Defect formation energy, outward shift of the neighbours and maximum shift of a host atom of point defects in crystals that contain carbon

The following table holds calculated defect formation energy, outward shift of the neighbours and maximum shift of a host atom for 11 point defects in crystals that contain carbon. We run all calculations with PET-MAD-S 1.6 in UPET.

```
crystal,crystal structure,defect,defect formation energy (eV),mean outward shift of neighbours (Å),max. shift of a host atom (Å)
TiMoC,P3m1,"Ti-on-Mo antisite, cell of 27 atoms",-0.88,0.01,0.0
Hf2TiCN2,Imm2,"Ti-on-Hf antisite (site 2 of 2), cell of 30 atoms",0.05,-0.03,0.1
Si2GeSnC4,Pm,"C vacancy (next to 1 Ge, 1 Si and 2 Sn), cell of 31 atoms",0.64,-0.03,0.2
YC2,I4/mmm,"C vacancy, cell of 23 atoms",0.75,-0.42,0.4
W2C,P-31m,"W vacancy, cell of 26 atoms",1.98,-0.07,0.1
TaC,zinc blende,"C vacancy, cell of 31 atoms",2.09,-0.15,0.1
TiNbCN,R3m,"Nb vacancy, cell of 27 atoms",3.39,0.02,0.1
Ta3NbSi4C8,P3m1,"Ta vacancy (site 1 of 3), cell of 47 atoms",4.58,0.11,0.2
TiTa3C4,Cmmm,"Ti vacancy, cell of 31 atoms",5.42,0.04,0.1
Hf2Ta3C5,Immm,"Hf vacancy, cell of 29 atoms",6.42,0.04,0.1
Hf3Nb2C5,R-3m,"Nb vacancy, cell of 29 atoms",7.19,0.08,0.1
```

Most crystals that have a larger outward shift of the neighbours also show a higher defect formation energy. Compare the Ti-on-Mo antisite in TiMoC with the C vacancy in TaC: the Ti-on-Mo antisite in TiMoC has the larger outward shift of the neighbours, 0.01 Å against −0.15 Å, while its defect formation energy of −0.88 eV is lower than the 2.09 eV of the C vacancy in TaC. The 3 crystals that contain niobium have a mean defect formation energy of 5.05 eV, the others one of 2.06 eV. The table places the Nb vacancy in Hf3Nb2C5 at one end of the defect formation energy range, with 7.19 eV, and the Ti-on-Mo antisite in TiMoC at the other, with −0.88 eV. We treat the defects as neutral and compute their energies for atom exchange with the pure elements.